The table lists the maximum gap near the Fermi level and change in volume per atom of 15 beryllium-doped crystals, calculated with PBEsol in the unnamed plane-wave code.

```
crystal,crystal structure,defect,max. gap near the Fermi level (eV),change in volume (%)
GaN,wurtzite,"Be-doped, cell of 36 atoms",2.0,-1.9
SiC,P6_3mc,"Be-doped, cell of 48 atoms",1.4,-0.3
MgO2,Pa-3,"Be-doped, cell of 48 atoms",3.9,-2.2
GaCuSe2,I-42d,"Be-doped, cell of 40 atoms",0.3,-1.7
ZnS,P6_3mc,"Be-doped, cell of 32 atoms",2.3,-1.8
MgGeP2,I-42d,"Be-doped, cell of 40 atoms",1.3,-2.2
PbSe,rock salt,"Be-doped, cell of 32 atoms",0.3,-0.4
SiO2,P3_221,"Be-doped, cell of 27 atoms",5.0,2.7
GaSb,zinc blende,"Be-doped, cell of 32 atoms",0.2,-2.1
Al4Ga2As3P3,P3m1,"Be-doped, cell of 48 atoms",1.1,-1.2
CdS,zinc blende,"Be-doped, cell of 32 atoms",1.1,-3.4
Mg2CdSeS2,Cmc2_1,"Be-doped, cell of 36 atoms",2.3,-2.5
Ga2O3,C2/m,"Be-doped, cell of 40 atoms",2.3,-1.7
BaInBO3F2,P-62c,"Be-doped, cell of 48 atoms",3.5,0.5
ZnTe,zinc blende,"Be-doped, cell of 32 atoms",1.4,-1.4
```

The change in volume per atom is largest for Be-doped SiO2 (2.7 %) and smallest for Be-doped CdS (-3.4 %). Ordering the crystals by change in volume per atom does not produce a recognizable trend in the maximum gap near the Fermi level. The mean change in volume per atom is -2.6 % among the 3 crystals that contain sulfur and -1.0 % among the rest.